**Surface energy and mean nearest-neighbour distance across a set of films that contain nickel**

The table lists surface energy and mean nearest-neighbour distance for 12 films that contain nickel. All values were calculated with MEAM in LAMMPS.

```
crystal        crystal structure    film  surface energy (J/m²)  mean nearest-neighbour distance (Å)
NiPd(001)                   C2/m  17.3 Å                   1.78                               2.5787
Al2Ni(001)                  Immm   8.0 Å                   1.12                               2.5386
TiNi3(111)            Cu3Au type   6.2 Å                   2.10                               2.5117
NiCu5(010)                  C2/m  11.3 Å                   1.44                               2.4907
Fe2Co2Ni(001)               C2/m   5.5 Å                   2.28                               2.4884
MnNi(110)                 P4/mmm   8.3 Å                   0.95                               2.4823
Ni3Pt2(001)                 C2/m   4.1 Å                   2.01                               2.4617
Fe5Ni(010)                  Cmmm  18.1 Å                   2.32                               2.4592
Ni5Pd(100)                  C2/m   3.8 Å                   1.85                               2.4233
Fe2CoNi(100)               I-4m2   3.5 Å                   2.19                               2.4036
CoNi(110)                 P4/mmm   3.5 Å                   1.92                               2.3788
NiCu2(111)              fluorite  12.7 Å                   0.94                               2.3370
```

In this table, the surface energy and the mean nearest-neighbour distance show no clear relation. For NiPd(001), the mean nearest-neighbour distance is 2.5787 Å. No other crystal in the table reaches this value. At the other end, NiCu2(111) has the smallest mean nearest-neighbour distance, 2.3370 Å.